**Crystals of space group P4/mmm: effective electron mass, volume per atom and formation energy**

The following table gives the effective electron mass, volume per atom and formation energy of 8 crystals of space group P4/mmm. The values are results of r2SCAN calculations carried out in the unnamed plane-wave code.

| crystal | electron mass (mₑ) | volume per atom (Å³) | formation energy (eV/atom) |
|---|---|---|---|
| SrTiAl2O6 | 0.99 | 9.8 | −2.88 |
| BaCaZr2O6 | 0.52 | 14.4 | −3.50 |
| Ag2ClF | 0.35 | 18.1 | −0.86 |
| NaLaSn2O6 | 0.25 | 13.2 | −2.32 |
| CsKNb2O6 | 0.42 | 13.4 | −2.62 |
| Mg2ScTaO6 | 0.34 | 12.5 | −2.72 |
| KScSn2O6 | 0.38 | 12.7 | −2.05 |
| Ba3HfSn2O9 | 0.28 | 14.3 | −2.87 |

The formation energy and the volume per atom show no evident connection here. Ag2ClF shows the largest volume per atom in the table (18.1 Å³), SrTiAl2O6 the smallest (9.8 Å³). The formation energy hardly separates SrTiAl2O6 (−2.88 eV/atom) from Ba3HfSn2O9 (−2.87 eV/atom), yet the volume per atom does, at 9.8 Å³ and 14.3 Å³.